The table below lists the lattice parameter c, electronic permittivity and birefringence of 16 crystals of space group I-42m that contain sulfur, all calculated with PBEsol in the unnamed plane-wave code.

```json
[
  {"crystal": "SrLi2SnS4", "c (Å)": 7.8287, "electronic relative permittivity": 5.37, "birefringence, extraordinary less ordinary index": -0.042},
  {"crystal": "KMg2GaS4", "c (Å)": 8.6633, "electronic relative permittivity": 4.67, "birefringence, extraordinary less ordinary index": -0.050},
  {"crystal": "KMg2InS4", "c (Å)": 9.1759, "electronic relative permittivity": 4.67, "birefringence, extraordinary less ordinary index": -0.048},
  {"crystal": "Be2GaCuS4", "c (Å)": 10.1424, "electronic relative permittivity": 6.74, "birefringence, extraordinary less ordinary index": 0.023},
  {"crystal": "Be2AlCuS4", "c (Å)": 10.1998, "electronic relative permittivity": 6.15, "birefringence, extraordinary less ordinary index": 0.020},
  {"crystal": "Zn2AlAgS4", "c (Å)": 10.6418, "electronic relative permittivity": 6.19, "birefringence, extraordinary less ordinary index": -0.022},
  {"crystal": "LiMg2GaS4", "c (Å)": 10.7234, "electronic relative permittivity": 4.51, "birefringence, extraordinary less ordinary index": 0.035},
  {"crystal": "Mg2GaAgS4", "c (Å)": 10.7746, "electronic relative permittivity": 5.45, "birefringence, extraordinary less ordinary index": -0.078},
  {"crystal": "Mg2AlAgS4", "c (Å)": 10.7876, "electronic relative permittivity": 5.03, "birefringence, extraordinary less ordinary index": -0.070},
  {"crystal": "Mg2GaAuS4", "c (Å)": 10.8179, "electronic relative permittivity": 6.33, "birefringence, extraordinary less ordinary index": -0.176},
  {"crystal": "BeCd3S4", "c (Å)": 11.0399, "electronic relative permittivity": 6.16, "birefringence, extraordinary less ordinary index": -0.024},
  {"crystal": "Mg2ZnHgS4", "c (Å)": 11.1096, "electronic relative permittivity": 5.70, "birefringence, extraordinary less ordinary index": -0.091},
  {"crystal": "Mg2InAgS4", "c (Å)": 11.1695, "electronic relative permittivity": 5.58, "birefringence, extraordinary less ordinary index": -0.052},
  {"crystal": "LiMg2InS4", "c (Å)": 11.2012, "electronic relative permittivity": 4.60, "birefringence, extraordinary less ordinary index": 0.031},
  {"crystal": "Ca2AlAgS4", "c (Å)": 11.5114, "electronic relative permittivity": 4.83, "birefringence, extraordinary less ordinary index": -0.086},
  {"crystal": "MgCd3S4", "c (Å)": 11.5552, "electronic relative permittivity": 5.61, "birefringence, extraordinary less ordinary index": -0.002}
]
```

No crystal in the table exceeds LiMg2GaS4 in birefringence (0.035), and none falls below Mg2GaAuS4 (-0.176). For these crystals, the lattice parameter c and the birefringence appear to vary independently of each other. Consider Mg2AlAgS4 -0.070, Mg2GaAgS4 -0.078, Mg2InAgS4 -0.052. Only one element changes, down a group, and the birefringence goes up at some steps and down at others.